Computed density of states near the Fermi level and distance to the site's neighbours of point defects in crystals that contain tin

Below are 6 point defects in crystals that contain tin with their density of states near the Fermi level and distance to the site's neighbours. Each value was calculated in GPAW 26.7.0 with rSCAN.

```
crystal    crystal structure                      defect  DOS within 0.4 eV of the Fermi level (states/eV per atom)  mean distance to neighbours (Å)
Si2GeSnC2              I-4m2  Bi-doped, cell of 30 atoms                                                       0.12                            2.279
SnPbTe2                 Pmma                      25% In                                                       0.18                            3.241
GeSn             zinc blende                      25% In                                                       0.30                            2.633
CuAu2Sn3               P-3m1                    16.7% Sb                                                       0.36                            2.819
Sn                   diamond                    12.5% Al                                                       0.37                            2.700
IrSn2               fluorite                    12.5% Ge                                                       0.42                            2.649
```

SnPbTe2 with 25% In has the largest distance to the site's neighbours in the table, 3.241 Å. Bi-doped Si2GeSnC2 has the smallest distance to the site's neighbours, 2.279 Å. The distance to the site's neighbours does not follow the density of states near the Fermi level in any clear way in these data.